This entry records the minimum direct gaps of 7 crystals that contain magnesium. The values came from vdW-DF-cx calculations run in SIESTA. Mean atomic masses were taken from the formulas, not from the calculations.

```
crystal,minimum direct gap (eV),mean atomic mass (u)
MgI2 (P6_3/mmc),1.5,92.70
LiMgBi (half-Heusler),0.5,80.08
MgCdSe2 (R3m),1.3,73.66
MgGa2GeN4 (I-4),1.8,36.55
Mg5Zn2S7 (Immm),1.4,34.05
MgF2 (P6_3/mmc),5.6,20.77
MgCN2 (R-3m),4.7,16.08
```

The minimum direct gap was largest for MgF2 (5.6 eV) and smallest for LiMgBi (0.5 eV). Crystals with a larger minimum direct gap mostly had a lower mean atomic mass. Against this tendency, the mean atomic mass of MgI2 (92.70 u) was higher than that of MgCdSe2 (73.66 u), even though MgI2 had the larger minimum direct gap (1.5 eV against 1.3 eV).